## Data on crystals of three elements: minimum direct gap, volume per atom and formation energy

The table below gives the minimum direct gap, volume per atom and formation energy of 12 crystals of three elements, calculated with PBE in Quantum ESPRESSO. The mean atomic mass requires no calculation, being determined by the formula.

| crystal | mean atomic mass (u) | minimum direct gap (eV) | volume per atom (Å³) | formation energy (eV/atom) |
|---|---|---|---|---|
| Li6Br3N (I4/m) | 30 | 2.354 | 18.08 | -1.13 |
| Tl3BiF6 (Fm-3m) | 94 | 2.707 | 23.64 | -2.00 |
| Si3CO8 (P3) | 19 | 5.715 | 13.55 | -2.24 |
| Zn4CdS5 (I-4m2) | 53 | 1.679 | 21.24 | -0.77 |
| SrIBr (P4/nmm) | 98 | 3.268 | 39.02 | -2.01 |
| Li7Ag2N3 (R-3m) | 26 | 1.185 | 11.83 | -0.25 |
| Cd2SeS (Cm) | 84 | 0.721 | 27.96 | -0.62 |
| HfSiO4 (P6_3mc) | 45 | 4.818 | 23.28 | -3.04 |
| InAgS2 (I-42d) | 72 | 0.326 | 25.22 | -0.44 |
| RbNaH2 (P4/mmm) | 28 | 2.083 | 21.65 | -0.08 |
| CaZn2As2 (P-3m1) | 64 | 0.377 | 21.35 | -0.66 |
| VFeSb (half-Heusler) | 76 | 0.919 | 16.22 | -0.19 |

The largest volume per atom in the table belongs to SrIBr, at 39.02 Å³, and the smallest to Li7Ag2N3, at 11.83 Å³. Where the volume per atom is larger, the mean atomic mass is generally higher too. Compare HfSiO4 with VFeSb: the volume per atom is 23.28 Å³ for HfSiO4 and 16.22 Å³ for VFeSb, so larger for HfSiO4, whereas the mean atomic mass of HfSiO4, 45 u, is lower than that of VFeSb, 76 u. Another exception is found for RbNaH2 and Zn4CdS5. Of the two, RbNaH2 has the larger volume per atom, at 21.65 Å³ against 21.24 Å³, but its mean atomic mass (28 u) is lower than that of Zn4CdS5 (53 u). The volume per atom of Tl3BiF6, 23.64 Å³, is close to that of HfSiO4, 23.28 Å³. Their mean atomic masses, however, are 94 u and 45 u.